### Calculated band gaps of crystals that contain oxygen

For 10 crystals that contain oxygen, the band gaps were computed at the rSCAN level with VASP. The results are collected in the table. Structural relaxation was carried out in advance with PBE. Unlike the other values, the mean atomic mass follows from the chemical formula.

| crystal | structure | mean atomic mass (u) | band gap (eV) |
|---|---|---|---|
| LuBiO3 | I4/mcm | 86.39 | 0.000 |
| LaSc2BiO6 | P4/mmm | 53.38 | 2.041 |
| GaIn3O6 | R3 | 51.02 | 1.713 |
| La2AlNiO6 | R-3 | 45.95 | 0.000 |
| BaSrTi2O6 | Imm2 | 41.67 | 2.532 |
| In2Si2O7 | C2/m | 36.16 | 3.342 |
| SiGeO4 | Cmmm | 27.45 | 3.386 |
| ZrTiSi2O8 | P1 | 26.94 | 4.561 |
| TiSiO4 | Cmmm | 23.32 | 1.446 |
| SiO2 | I-4 | 20.03 | 6.251 |

Averaged over the 5 crystals that contain silicon, the band gap is 3.797 eV. For the other crystals the average is 1.257 eV. Where the band gap is larger, the mean atomic mass is, as a rule, lower. An exception is formed by BaSrTi2O6 and TiSiO4: the band gap of BaSrTi2O6 (2.532 eV) is larger than that of TiSiO4 (1.446 eV), yet its mean atomic mass (41.67 u) is higher than that of TiSiO4 (23.32 u).